**Computed minimum direct gap, density and mean nearest-neighbour distance for crystals of space group P3m1 that contain sulfur**

For 16 crystals of space group P3m1 that contain sulfur, the minimum direct gap, density and mean nearest-neighbour distance were calculated with PBE+D3(BJ) using GPAW 26.7.0, and the results are given in the following table. The mean atomic mass given in the table was not a result of the calculations but followed from the chemical formula.

```
crystal     minimum direct gap (eV)  density (g/cm³)  mean nearest-neighbour distance (Å)  mean atomic mass (u)
In8Te2Se5S                    0.238             5.50                                2.687                100.04
HfSn3Se6S2                    0.908             6.05                                2.666                 89.38
ZrSn3Se4S4                    0.844             5.19                                2.635                 74.29
ZrHf3Se5S3                    1.097             6.65                                2.608                 93.14
Hf3PtSe5S3                    0.961             7.52                                2.567                101.80
PtSn2Se2S4                    1.193             6.12                                2.556                 79.85
Cd4SeS3                       0.821             5.03                                2.545                 78.10
Al8Te4Se3S                    1.136             3.84                                2.533                 62.20
TiSnS4                        0.589             3.96                                2.496                 49.14
ZrPtS4                        1.146             5.64                                2.472                 69.09
SiSnS4                        1.250             3.78                                2.450                 45.84
Ga3InSeS3                     1.116             4.38                                2.432                 62.39
ScGaS3                        1.267             3.33                                2.361                 42.17
Zn2SeS                        1.539             4.78                                2.360                 60.45
Zn3SeS2                       1.578             4.59                                2.345                 56.54
ZnBeS2                        3.225             3.44                                2.155                 34.63
```

The minimum direct gap ranged from 0.238 eV for In8Te2Se5S to 3.225 eV for ZnBeS2. On the whole, where the minimum direct gap was larger, the mean nearest-neighbour distance was smaller. Compared with TiSnS4, ZrHf3Se5S3 had a larger minimum direct gap, 1.097 eV against 0.589 eV, and yet a larger mean nearest-neighbour distance, 2.608 Å against 2.496 Å, contrary to the tendency. A further exception was PtSn2Se2S4: its minimum direct gap of 1.193 eV was larger than that of Ga3InSeS3 (1.116 eV), yet its mean nearest-neighbour distance (2.556 Å) was larger than the 2.432 Å found for Ga3InSeS3. A mean minimum direct gap of 2.114 eV was found for the 3 crystals that contain zinc, against 0.967 eV for the rest.

The calculations said nothing about whether all of these crystals could be made. Several of them had only been proposed on paper.